**Densities of states near the Fermi level in crystals of three elements**

The densities of states near the Fermi level of 17 crystals of three elements were calculated with PBE in FLEUR and are tabulated below. The crystal structures were relaxed beforehand with PBEsol. The mean atomic mass is not a calculated result but follows from the chemical formula.

```
crystal          structure  DOS within 0.2 eV of the Fermi level (states/eV per atom)  mean atomic mass (u)
CaCuH3    cubic perovskite                                                       0.04                 21.33
YPd3Ge                P4mm                                                       0.54                 96.16
Mg3Sb2P4             P-43m                                                       0.22                 48.93
CaPd2As2            I4/mmm                                                       0.36                 80.55
NiAg2Sn                 Pm                                                       0.43                 98.29
Pt6Si2Ge              P31m                                                       0.18                144.36
InAu4Sn                 R3                                                       0.29                170.23
Hf4NbN5               Immm                                                       0.35                 87.69
Nb2CS             P6_3/mmc                                                       0.41                 57.47
TaW4N5               P-6m2                                                       0.45                 98.63
Ti2Co3Ni              Amm2                                                       1.14                 55.20
FeCo2Pt               P2/m                                                       0.89                 92.20
NbSiAs              P4/nmm                                                       0.20                 65.30
Ti3PtSi4                Pm                                                       0.63                 56.38
BaNi2As2            I4/mmm                                                       0.77                 80.91
In2CN                 R-3m                                                       0.36                 63.91
TaAl2Ni             I4/mmm                                                       0.82                 73.40
```

No consistent connection between density of states near the Fermi level and mean atomic mass appears in the table. Crystals that contain nickel, 4 in number, average a density of states near the Fermi level of 0.79 states/eV per atom, the others 0.38 states/eV per atom.